Crystals that contain zinc: minimum optical phonon frequency and Young's modulus

I ran PET-OMat-S+D3(BJ) calculations in UPET on 14 crystals that contain zinc, and the table below collects their minimum optical phonon frequency and Young's modulus. The mean atomic mass is not a calculated result. It follows directly from the formula.

| crystal | structure | min. optical phonon at Γ (cm⁻¹) | Young's modulus (GPa) | mean atomic mass (u) |
|---|---|---|---|---|
| ZnPbTe2 | P6_3mc | 14 | 26.77 | 131.9 |
| Cs6ZnSnSe6 | Cm | 27 | 14.34 | 104.0 |
| Zn4Te3Se | P-43m | 44 | 55.77 | 90.4 |
| Cs2SrZnBr6 | I4/m | 22 | 20.47 | 89.8 |
| Zn5Te3Se2 | I-4m2 | 41 | 61.09 | 86.8 |
| ZnSnSe2 | R3m | 37 | 38.45 | 85.5 |
| ZnCd5SeS5 | Cm | 36 | 47.84 | 72.2 |
| MgZnSe2 | R3m | 49 | 52.76 | 61.9 |
| Zn2SeS | P-4m2 | 75 | 80.21 | 60.4 |
| Zn2PBr | R3m | 46 | 37.10 | 60.4 |
| ZnCdNCl | P3m1 | 31 | 22.48 | 56.8 |
| ZnCdCl4 | C2/m | 55 | 26.38 | 53.3 |
| Zn2NCl | R3m | 67 | 35.80 | 45.1 |
| Mg2ZnCl6 | C2/m | 73 | 37.06 | 36.3 |

The minimum optical phonon frequency is highest for Zn2SeS and lowest for ZnPbTe2, at 75 cm⁻¹ and 14 cm⁻¹ respectively. On the whole, a higher minimum optical phonon frequency mostly comes with a lower mean atomic mass here. I note an exception in Zn4Te3Se and ZnCdNCl. The minimum optical phonon frequency is 44 cm⁻¹ for Zn4Te3Se and 31 cm⁻¹ for ZnCdNCl, and the mean atomic mass is 90.4 u and 56.8 u, so the mean atomic mass of Zn4Te3Se is higher. The 4 crystals that contain chlorine have a mean minimum optical phonon frequency of 56 cm⁻¹. The others average 39 cm⁻¹.